Cadmium-doped crystals that contain selenium: calculated substitution energy and distance to the site's neighbours

Below are 17 cadmium-doped crystals that contain selenium. For each one, VASP 6.6.1 calculations at the PBEsol level give the substitution energy and distance to the site's neighbours shown.

```
crystal      crystal structure                             defect  substitution energy (eV)  mean distance to neighbours (Å)
Mg2SeS                     R3m         Cd-doped, cell of 28 atoms                      1.48                            2.574
CuSe2                     Pnnm         Cd-doped, cell of 24 atoms                     -0.34                            2.754
Zn3SeS2                   Imm2         Cd-doped, cell of 30 atoms                      0.47                            2.538
Ag3AsSe4                 I-42m         Cd-doped, cell of 32 atoms                     -0.78                            2.644
Zn2TeSe                   P3m1         Cd-doped, cell of 36 atoms                      0.04                            2.687
AlGaAg2Se4                 I-4         Cd-doped, cell of 32 atoms                      1.03                            2.607
TlBiSeS                    R3m         Cd-doped, cell of 28 atoms                      0.77                            2.871
Zn6SeS5                   P3m1         Cd-doped, cell of 36 atoms                      0.41                            2.521
ZnIn2Se4                   I-4         Cd-doped, cell of 35 atoms                      1.01                            2.631
MgZn3Se2S2                P3m1         Cd-doped, cell of 32 atoms                      0.41                            2.579
GaInCu2Se4                 I-4         Cd-doped, cell of 32 atoms                      0.52                            2.633
Hg2SeS                    P3m1         Cd-doped, cell of 36 atoms                     -0.86                            2.554
Mg3TeSeS                  P3m1         Cd-doped, cell of 24 atoms                      1.37                            2.617
InSe                      Pnnm         Cd-doped, cell of 32 atoms                      0.68                            2.734
InAgSe2                   R-3m         Cd-doped, cell of 28 atoms                      0.49                            2.820
MgZnSe2                   P3m1         Cd-doped, cell of 36 atoms                      0.12                            2.638
Bi2Sb2Te5Se                  –  Cd-doped, sheet, cell of 20 atoms                      0.30                            3.050
```

Of all entries, Cd-doped Bi2Sb2Te5Se shows the largest distance to the site's neighbours (3.050 Å) and Cd-doped Zn6SeS5 the smallest (2.521 Å). The distance to the site's neighbours goes up and down with no clear dependence on the substitution energy. If you average the distance to the site's neighbours over the 3 crystals that contain tellurium, you get 2.785 Å. For the remaining crystals you get 2.650 Å. We treat the defects as neutral and take the pure elements as the source and sink for added or removed atoms.